## Values of lattice parameter a and density for crystals of space group Pa-3

This table lists the lattice parameter a and density of 17 crystals of space group Pa-3, calculated with PBE in SIESTA. Unlike the other columns, the mean atomic mass is simply worked out from each formula.

\begin{tabular}{lrrr}
\hline
crystal & a (Å) & mean atomic mass (u) & density (g/cm³) \\
\hline
AlSb & 7.6356 & 74.4 & 4.439 \\
PtBi2 & 6.8756 & 204.3 & 12.527 \\
HgSe2 & 6.8247 & 119.5 & 7.492 \\
CdSe2 & 6.7573 & 90.1 & 5.820 \\
PtSb2 & 6.5809 & 146.2 & 10.222 \\
RuTe2 & 6.5274 & 118.8 & 8.509 \\
ZnSe2 & 6.4109 & 74.4 & 5.630 \\
AgAs2 & 6.4087 & 85.9 & 6.503 \\
CdP2 & 6.4034 & 58.1 & 4.411 \\
PdAs2 & 6.1289 & 85.4 & 7.394 \\
PtAs2 & 6.1041 & 115.0 & 10.073 \\
CoSe2 & 5.8476 & 72.3 & 7.204 \\
PtP2 & 5.7677 & 85.7 & 8.898 \\
HfO2 & 5.1923 & 70.2 & 9.988 \\
RuO2 & 4.8855 & 44.4 & 7.580 \\
MgH2 & 4.8205 & 8.8 & 1.561 \\
AlHO2 & 4.8103 & 15.0 & 3.580 \\
\hline
\end{tabular}

At 12.527 g/cm³, the density of PtBi2 is the highest density here. The lowest density is that of MgH2, at 1.561 g/cm³. In most cases, the crystals with a higher mean atomic mass also show a higher density. CdSe2 doesn't follow this tendency: its mean atomic mass is higher than that of HfO2 (90.1 u against 70.2 u), yet its density is lower (5.820 g/cm³ against 9.988 g/cm³). The density of CdSe2 is lower than that of HfO2, even though its atoms are heavier. The reason is that they take up more room: 25.713 Å³ per atom against 11.665 Å³. Since density is the mean atomic mass divided by the volume per atom, the extra volume more than cancels the extra mass. AlSb and RuO2 also go against the trend. AlSb has the higher mean atomic mass (74.4 u against 44.4 u), yet its density is lower (4.439 g/cm³ against 7.580 g/cm³). The volume per atom explains why AlSb is less dense than RuO2 despite its heavier atoms: 27.823 Å³ for AlSb against 9.717 Å³ for RuO2. With density equal to mean atomic mass over volume per atom, the extra room wins out over the higher mass. The mean density is 10.430 g/cm³ across the 4 crystals that contain platinum, compared with 6.162 g/cm³ across the others. The series ZnSe2 5.630 g/cm³, CdSe2 5.820 g/cm³, HgSe2 7.492 g/cm³ swaps one element for the next one down its group, and each time the density goes up.